Calculated values of mean nearest-neighbour distance and Fermi velocity for crystals that contain nickel

For 10 crystals that contain nickel, the mean nearest-neighbour distance and Fermi velocity were calculated with r2SCAN using VASP, and the results are given in the table.

| crystal | structure | mean nearest-neighbour distance (Å) | mean Fermi velocity (×10⁵ m/s) |
|---|---|---|---|
| DyNiSb | half-Heusler | 2.7416 | 0.378 |
| ZrNi | Cmcm | 2.6383 | 3.549 |
| HfNi | Cmcm | 2.6210 | 3.688 |
| NiBi | NiAs type | 2.6691 | 6.437 |
| InNiSb | half-Heusler | 2.6946 | 7.481 |
| NiMo | CsCl type | 2.5752 | 3.451 |
| ErNiBi | half-Heusler | 2.7793 | 1.154 |
| CoNi3 | R-3m | 2.4557 | 3.425 |
| FeNi2Pd | R3m | 2.5086 | 3.285 |
| Ni2AgSn | Heusler | 2.6513 | 6.576 |

The highest Fermi velocity in the table is found for InNiSb (7.481 ×10⁵ m/s), and the lowest Fermi velocity for DyNiSb (0.378 ×10⁵ m/s). A clear correlation between mean nearest-neighbour distance and Fermi velocity is not found in the present data.